The table below lists the minimum direct gap and effective electron mass of 6 crystals that contain oxygen, as calculated with LDA in VASP 6.6.1. Before the calculations, the structures were relaxed with HSE06. Mean atomic masses are fixed by the chemical formula and therefore require no calculation.

```
crystal	structure	minimum direct gap (eV)	electron mass (mₑ)	mean atomic mass (u)
Au2MoO4	spinel	0.4	1.36	79.13
ScTaPb2O6	I4/m	2.3	0.29	73.63
ScTaPb2O6	P2_1/c	2.5	0.33	73.63
LaTaO4	Pbca	2.5	0.51	63.98
TaGaO4	P2/c	3.6	0.91	52.44
Ca2Ge3O8	C2/m	3.5	0.38	32.77
```

The effective electron mass and the mean atomic mass show no evident connection across these crystals. The effective electron mass ranges from 0.29 mₑ for ScTaPb2O6 (I4/m) to 1.36 mₑ for Au2MoO4.